Using PBEsol in the unnamed code, density of states near the Fermi level and defect formation energy were calculated for 10 thorium vacancies, and the table gives the results.

| crystal | crystal structure | defect | DOS within 0.4 eV of the Fermi level (states/eV per atom) | defect formation energy (eV) |
|---|---|---|---|---|
| Th2Ni17 | P6_3/mmc | Th vacancy (20-fold site), cell of 37 atoms | 1.465 | 6.278 |
| Th2Ga | I4/mcm | Th vacancy, cell of 23 atoms | 1.135 | 2.978 |
| ThSi | P6_3/mmc | Th vacancy, cell of 31 atoms | 0.914 | 4.789 |
| ThGa | Pnma | Th vacancy (site 2 of 2), cell of 31 atoms | 0.908 | 2.354 |
| ThNi2 | cubic Laves | Th vacancy, cell of 23 atoms | 0.739 | -0.892 |
| ThCu2 | P6/mmm | Th vacancy, cell of 35 atoms | 0.716 | 3.198 |
| ThGaIr | P-62m | Th vacancy, cell of 26 atoms | 0.679 | 4.417 |
| ThGaSi | I-4m2 | Th vacancy (next to 4 Ga and 8 Si), cell of 29 atoms | 0.596 | 3.658 |
| ThPt2 | cubic Laves | Th vacancy, cell of 23 atoms | 0.583 | -2.585 |
| ThTiB4 | Cmmm | Th vacancy, cell of 23 atoms | 0.359 | 6.156 |

No clear link between the defect formation energy and the density of states near the Fermi level can be seen here.

All defects here are neutral. Their energies refer to atoms exchanged with the pure elements.